This table lists the maximum atomic spin moments of 14 crystals of four elements, which I calculated with PBE in CP2K. All structures come from an earlier relaxation with PBE+D3(BJ), and I used them as they were. The column with the mean atomic mass comes from the formulas, not from the calculations.

| crystal | max. spin moment of an atom (μB) | mean atomic mass (u) |
|---|---|---|
| NbVSn2Te8 (P2/m) | 2.28 | 116.8 |
| V2AsPS6 (Cm) | 2.25 | 40.0 |
| VW2MoSe8 (P3m1) | 1.19 | 95.5 |
| VWTe2Se2 (P3m1) | 1.16 | 108.0 |
| Ti3V2Se8S2 (P3m1) | 1.12 | 62.8 |
| Nb3VTe4Se4 (P3m1) | 1.11 | 96.3 |
| Ti2VMoS8 (P3m1) | 1.04 | 41.6 |
| VW3Se2S6 (P3m1) | 0.98 | 79.4 |
| VReTeSe3 (P3m1) | 0.88 | 100.3 |
| ReMoSe2S2 (P3m1) | 0.25 | 84.0 |
| ReMoSe3S (P3m1) | 0.16 | 91.9 |
| VReSeS3 (P3m1) | 0.00 | 68.7 |
| VRe3Se3S5 (P3m1) | 0.00 | 83.9 |
| TaReTeSe3 (P3m1) | 0.00 | 121.9 |

I could not find a clear link between the maximum atomic spin moment and the mean atomic mass in these data. I split the table into the 11 crystals that contain selenium and the others. The mean maximum atomic spin moment is 0.62 μB for the first group and 1.86 μB for the second. The maximum atomic spin moment hardly differs between NbVSn2Te8 and V2AsPS6, at 2.28 μB and 2.25 μB, yet the mean atomic mass is 116.8 u for NbVSn2Te8 and 40.0 u for V2AsPS6.